### Table of defect formation energy, maximum shift of a host atom and outward shift of the neighbours for carbon vacancies in crystals that contain carbon

Here we look at 14 carbon vacancies in crystals that contain carbon. Their defect formation energy, maximum shift of a host atom and outward shift of the neighbours were calculated in SevenNet 0.13.0 with SevenNet-l3i5, and the table below shows the results.

\begin{tabular}{lrrrrr}
\hline
crystal & crystal structure & defect & defect formation energy (eV) & max. shift of a host atom (Å) & mean outward shift of neighbours (Å) \\
\hline
CsCuC2 & P4\_2/mmc & C vacancy, cell of 31 atoms & 2.605 & 0.770 & -0.61 \\
Si5Ge2C3 & C2 & C vacancy (site 1 of 2), cell of 29 atoms & 0.500 & 1.416 & -0.20 \\
Nb2AlC & P6\_3/mmc & C vacancy, cell of 31 atoms & 2.026 & 0.050 & -0.01 \\
Al4C3 & R-3m & C vacancy (6-fold site), −1.5\% biaxial strain in the (0001) plane, cell of 27 atoms & 2.412 & 0.077 & 0.01 \\
Hf3CN2 & Immm & C vacancy, cell of 29 atoms & 1.842 & 0.032 & 0.02 \\
Ti2Mo2C3 & R3m & C vacancy (site 2 of 3), cell of 27 atoms & 1.227 & 0.093 & 0.04 \\
Ti8C5 & R-3m & C vacancy (site 1 of 3), cell of 25 atoms & 0.709 & 0.060 & 0.05 \\
ZrTa5C6 & P-3m1 & C vacancy (site 1 of 3), cell of 47 atoms & 0.576 & 0.069 & 0.06 \\
TaC & NiAs type & C vacancy, cell of 35 atoms & 0.151 & 0.062 & 0.06 \\
ZrTa2C3 & I4/mmm & C vacancy (next to 2 Ta and 4 Zr), cell of 29 atoms & 0.784 & 0.130 & 0.06 \\
TiTaNbC3 & Pm & C vacancy (site 3 of 6), cell of 23 atoms & 0.765 & 0.099 & 0.09 \\
In2CN & R-3m & C vacancy, cell of 27 atoms & -4.123 & 0.130 & 0.12 \\
C & diamond & C vacancy, cell of 53 atoms & 5.459 & 0.190 & 0.19 \\
GeC & Imm2 & C vacancy (site 1 of 3), cell of 29 atoms & 0.322 & 1.832 & 0.24 \\
\hline
\end{tabular}

Knowing the outward shift of the neighbours of a crystal here tells you little about its maximum shift of a host atom, since the two show no clear connection. Of all the crystals here, the C vacancy in GeC has the largest maximum shift of a host atom (1.832 Å), while the C vacancy in Hf3CN2 has the smallest (0.032 Å). All defects here are neutral, and their energies refer to atoms exchanged with the pure elements.